Crystals that contain indium compared by band gaps

The table lists band gaps for 9 crystals that contain indium, calculated with PBEsol+D3(BJ) in GPAW. Geometries come from an earlier relaxation with r2SCAN+D3(BJ). The mean atomic mass is taken from the formula, not computed.

| crystal | structure | band gap (eV) | mean atomic mass (u) |
|---|---|---|---|
| In2CdSnO6 | P-3m1 | 0.00 | 55.7 |
| Ga4In2SeS5 | Cm | 0.97 | 62.3 |
| Ga7InSe7S | P3m1 | 0.81 | 74.2 |
| GaIn5Se4S2 | Cm | 0.45 | 85.3 |
| In4Se3S | P3m1 | 0.42 | 91.0 |
| In4Se3S | P-6m2 | 0.41 | 91.0 |
| InSe | R3m | 0.30 | 96.9 |
| InSe | C2/m | 0.92 | 96.9 |
| GaIn3Te2SeS | Cm | 0.34 | 97.6 |

The largest band gap belongs to Ga4In2SeS5, at 0.97 eV, and the smallest band gap to In2CdSnO6, at 0.00 eV. No pattern connecting band gap and mean atomic mass emerges from this table.